Listed below are the densities of states near the Fermi level of 14 crystals of space group Pm-3m, as calculated with PBEsol in GPAW. Of the listed quantities, only the mean atomic mass is not a calculated result, since the formula fixes it.

| crystal | DOS within 0.2 eV of the Fermi level (states/eV per atom) | mean atomic mass (u) |
|---|---|---|
| Ti4C3N | 0.219 | 30 |
| V4C3N | 0.588 | 32 |
| Ti3TaC4 | 0.225 | 47 |
| Co4N | 1.313 | 50 |
| Zr4C3N | 0.198 | 52 |
| Zn3SbN | 0.237 | 66 |
| Ca3TlN | 0.659 | 68 |
| Sc3TlB | 0.869 | 70 |
| ScRh3B | 0.636 | 73 |
| RhRu3N | 0.993 | 84 |
| Cd3PbS4 | 0.144 | 84 |
| Hf4C3N | 0.173 | 96 |
| Hg3NF3 | 0.104 | 96 |
| Sn | 0.558 | 119 |

At the top end of the density of states near the Fermi level range stands Co4N with 1.313 states/eV per atom. The bottom end is Hg3NF3 with 0.104 states/eV per atom. Between mean atomic mass and density of states near the Fermi level there is no evident trend across the listed crystals. The 5 crystals that contain carbon have a mean density of states near the Fermi level of 0.281 states/eV per atom. For the others, the mean is 0.613 states/eV per atom. The density of states near the Fermi level decreases steadily down the group: Ti4C3N 0.219 states/eV per atom, Zr4C3N 0.198 states/eV per atom, Hf4C3N 0.173 states/eV per atom.